We take 17 sheets that contain chlorine and compare their ionisation energy and minimum direct gap, calculated with PBE+D3(BJ) using VASP.

```
crystal                          form  ionisation energy (eV)  minimum direct gap (eV)
TiCdCl6                  single layer                     7.8                     2.07
CuCl                         4 layers                     5.8                     2.26
BiSbCl6                  single layer                     7.2                     2.93
LuYCl6                       2 layers                     8.3                     4.94
ZnCd3Cl8                 single layer                     7.9                     3.99
Re3Se4Cl                     2 layers                     6.2                     1.26
Bi4BrCl3O4               single layer                     7.4                     2.72
CdCl2            parallel, Cl over Cl                     8.0                     3.80
LiBiCl4                      2 layers                     7.4                     3.13
LiGaCl4                  single layer                     7.7                     3.35
ZnCdCl4                      3 layers                     7.8                     3.85
ZrCl2                        3 layers                     3.9                     1.51
BeCl2                        4 layers                     7.6                     6.25
MgZnCl4                      4 layers                     7.9                     4.48
NbS2Cl2                      2 layers                     5.5                     1.50
MgCl2         turned 180°, Cl over Cl                     8.2                     5.95
Zr2TiSnN4Cl4             single layer                     6.6                     1.38
```

- A larger minimum direct gap usually comes with a higher ionisation energy here, with some exceptions.
- Compare BeCl2 and CdCl2. The minimum direct gap of BeCl2 is larger (6.25 eV against 3.80 eV), but its ionisation energy is lower (7.6 eV against 8.0 eV).
- LiBiCl4 and TiCdCl6 likewise go against the tendency. Although LiBiCl4 has a larger minimum direct gap than TiCdCl6 (3.13 eV and 2.07 eV), the ionisation energy of LiBiCl4 is lower (7.4 eV and 7.8 eV).
- The highest ionisation energy belongs to LuYCl6, at 8.3 eV, and the lowest ionisation energy to ZrCl2, at 3.9 eV.